# Crystals of space group P3m1 that contain platinum and their calculated elastic constant C33, bulk modulus and volume per atom

Gathered in the table are 17 crystals of space group P3m1 that contain platinum, together with their elastic constant C33, bulk modulus and volume per atom as calculated with LAMMPS 22 Jul 2025 using EAM.

\begin{tabular}{lrrr}
\hline
crystal & C33 (GPa) & bulk modulus (GPa) & volume per atom (Å³) \\
\hline
Fe2PdPt & 237.73 & 168 & 13.123 \\
NiCuPt & 251.13 & 165 & 12.244 \\
CoCu3Pt2 & 233.93 & 155 & 12.436 \\
Ni2CuPt & 238.00 & 156 & 11.895 \\
FeCo3Pt2 & 298.14 & 198 & 12.497 \\
Fe3Co10Pt & 320.89 & 172 & 11.443 \\
CoPdPt & 356.86 & 239 & 13.634 \\
CoNiPt2 & 298.93 & 217 & 12.961 \\
Fe2Co7Pt & 319.70 & 174 & 11.549 \\
Co5Ni2Pt3 & 293.52 & 189 & 12.451 \\
AlCuPt2 & 195.28 & 161 & 14.272 \\
CoCuPt & 258.40 & 169 & 12.426 \\
FeCoPt & 269.15 & 177 & 12.298 \\
Cu3AgPt2 & 214.21 & 145 & 13.451 \\
Co3Cu4Pt & 262.50 & 155 & 11.785 \\
Al6NiCuPt2 & 139.36 & 87 & 15.841 \\
Co5CuPt2 & 286.28 & 187 & 12.032 \\
\hline
\end{tabular}

Al6NiCuPt2 has the lowest elastic constant C33 in the table, 139.36 GPa, whereas that of CoPdPt, 356.86 GPa, is the highest. In most of these crystals a higher bulk modulus is matched by a higher elastic constant C33, although this holds as a tendency rather than a rule. One departure from the trend concerns Fe2PdPt and Co3Cu4Pt. Although the bulk modulus of Fe2PdPt is higher, at 168 GPa compared with 155 GPa, its elastic constant C33 is lower, 237.73 GPa against 262.50 GPa. Another case runs against the tendency. Although the bulk modulus of Co5Ni2Pt3 (189 GPa) is higher than that of Fe3Co10Pt (172 GPa), its elastic constant C33, at 293.52 GPa, is lower than the 320.89 GPa found for Fe3Co10Pt. Averaged over the 11 crystals that contain cobalt, the elastic constant C33 is 290.75 GPa, while the other crystals average 212.62 GPa.